### Calculated minimum direct gaps of crystals of space group P2_1/m that contain oxygen

The minimum direct gaps shown below were computed for 16 crystals of space group P2_1/m that contain oxygen using PBE in CP2K 2026.2. Structural relaxation had been carried out beforehand with PBEsol, and these structures were used without change. Unlike the other columns, the mean atomic mass is fixed by the formula and needs no calculation.

```json
[
  {"crystal": "WMoO6", "minimum direct gap (eV)": 0.22, "mean atomic mass (u)": 47},
  {"crystal": "Ag2CO3", "minimum direct gap (eV)": 1.26, "mean atomic mass (u)": 46},
  {"crystal": "GeSnO4", "minimum direct gap (eV)": 1.52, "mean atomic mass (u)": 43},
  {"crystal": "Ag2SiSnCO7", "minimum direct gap (eV)": 1.79, "mean atomic mass (u)": 41},
  {"crystal": "SrSnO2", "minimum direct gap (eV)": 1.93, "mean atomic mass (u)": 60},
  {"crystal": "Rb2AgPO4", "minimum direct gap (eV)": 2.29, "mean atomic mass (u)": 47},
  {"crystal": "PbSeO3", "minimum direct gap (eV)": 2.88, "mean atomic mass (u)": 67},
  {"crystal": "NaHO", "minimum direct gap (eV)": 3.13, "mean atomic mass (u)": 13},
  {"crystal": "Na2SiSnCO7", "minimum direct gap (eV)": 3.26, "mean atomic mass (u)": 26},
  {"crystal": "K2SiSnCO7", "minimum direct gap (eV)": 3.33, "mean atomic mass (u)": 29},
  {"crystal": "PbSO3", "minimum direct gap (eV)": 3.35, "mean atomic mass (u)": 57},
  {"crystal": "Li2SiSnCO7", "minimum direct gap (eV)": 3.36, "mean atomic mass (u)": 24},
  {"crystal": "SrSeO3", "minimum direct gap (eV)": 3.68, "mean atomic mass (u)": 43},
  {"crystal": "BaSeO3", "minimum direct gap (eV)": 3.82, "mean atomic mass (u)": 53},
  {"crystal": "HfGeO4", "minimum direct gap (eV)": 4.20, "mean atomic mass (u)": 53},
  {"crystal": "Y2Si2O7", "minimum direct gap (eV)": 5.58, "mean atomic mass (u)": 31}
]
```

In terms of minimum direct gap, the table spans from WMoO6, at 0.22 eV, up to Y2Si2O7, at 5.58 eV. Within this table, the minimum direct gap and the mean atomic mass show no clear relation to each other. Moving one element down its group does not shift the minimum direct gap in a single direction, as the series Li2SiSnCO7 3.36 eV, Na2SiSnCO7 3.26 eV, K2SiSnCO7 3.33 eV shows. Consider K2SiSnCO7 and PbSO3: their minimum direct gaps nearly coincide (3.33 eV and 3.35 eV), whereas the mean atomic mass is 29 u for the former and 57 u for the latter.